I calculated the shear modulus, volume per atom and bulk modulus of 8 crystals that contain indium with PET-MAD-S 1.6, using UPET 0.3.1, and the values are collected below.

| crystal | structure | shear modulus (GPa) | volume per atom (Å³) | bulk modulus (GPa) |
|---|---|---|---|---|
| ScInN2 | P4/mmm | 125 | 12.0 | 195.77 |
| AlGa3In4AsN7 | Pm | 68 | 14.4 | 142.60 |
| In6PN5 | Cm | 47 | 17.0 | 119.23 |
| Zn2In3Ag3 | P-6m2 | 15 | 19.2 | 61.47 |
| In3Ag3PbSb | Pm | 13 | 24.4 | 54.82 |
| Ga2In3SbAsP3 | Pm | 31 | 25.7 | 60.31 |
| GaIn5Sb3P3 | Pm | 26 | 29.1 | 53.19 |
| GaIn4Sb2As3 | R3m | 24 | 29.9 | 50.15 |

Broadly, the bulk modulus falls as the volume per atom rises across the table, though not in every case. This does not hold for Ga2In3SbAsP3 and In3Ag3PbSb. With 25.7 Å³ against 24.4 Å³, Ga2In3SbAsP3 has the larger volume per atom, yet its bulk modulus is higher: 60.31 GPa against 54.82 GPa. The largest volume per atom I found is that of GaIn4Sb2As3 (29.9 Å³). The smallest volume per atom is that of ScInN2 (12.0 Å³).